## Data set of crystals that contain calcium with volume per atom, Poisson's ratio and longitudinal speed of sound

Listed below are the volume per atom, Poisson's ratio and longitudinal speed of sound of 9 crystals that contain calcium, as calculated with PBEsol in the unnamed plane-wave code.

```json
[
  {"crystal": "CaMg2Hg3O6 (C2/m)", "volume per atom (Å³)": 14.41, "Poisson's ratio": 0.371, "longitudinal speed of sound (km/s)": 4.08},
  {"crystal": "CaPb3F8 (Pm-3m)", "volume per atom (Å³)": 16.12, "Poisson's ratio": 0.343, "longitudinal speed of sound (km/s)": 4.04},
  {"crystal": "BaCaW2O8 (I-4)", "volume per atom (Å³)": 14.66, "Poisson's ratio": 0.331, "longitudinal speed of sound (km/s)": 4.06},
  {"crystal": "CaLa2Se4 (I-42d)", "volume per atom (Å³)": 25.25, "Poisson's ratio": 0.267, "longitudinal speed of sound (km/s)": 4.31},
  {"crystal": "Ca3GeAs (Pm-3m)", "volume per atom (Å³)": 31.94, "Poisson's ratio": 0.258, "longitudinal speed of sound (km/s)": 4.71},
  {"crystal": "Ca3GeSe4 (Pmmm)", "volume per atom (Å³)": 24.53, "Poisson's ratio": 0.240, "longitudinal speed of sound (km/s)": 4.82},
  {"crystal": "SrCaMg4Sb4 (P2/m)", "volume per atom (Å³)": 28.70, "Poisson's ratio": 0.231, "longitudinal speed of sound (km/s)": 4.35},
  {"crystal": "Ca6SiSnN2 (Fm-3m)", "volume per atom (Å³)": 22.02, "Poisson's ratio": 0.229, "longitudinal speed of sound (km/s)": 6.00},
  {"crystal": "Ca6AuSiN2 (Fm-3m)", "volume per atom (Å³)": 21.55, "Poisson's ratio": 0.227, "longitudinal speed of sound (km/s)": 5.49}
]
```

As a tendency, longitudinal speed of sound drops as Poisson's ratio grows. Entries with a higher Poisson's ratio generally show a lower longitudinal speed of sound. For CaMg2Hg3O6 and CaPb3F8 the tendency is reversed: Poisson's ratio 0.371 against 0.343, longitudinal speed of sound 4.08 km/s against 4.04 km/s, so CaMg2Hg3O6 has the higher Poisson's ratio but the higher longitudinal speed of sound. For SrCaMg4Sb4 the Poisson's ratio is 0.231, for Ca6SiSnN2 it is 0.229, almost the same. The longitudinal speed of sound differs clearly, with 4.35 km/s for SrCaMg4Sb4 and 6.00 km/s for Ca6SiSnN2. At the top end of the longitudinal speed of sound range stands Ca6SiSnN2 with 6.00 km/s. The bottom end is CaPb3F8 with 4.04 km/s.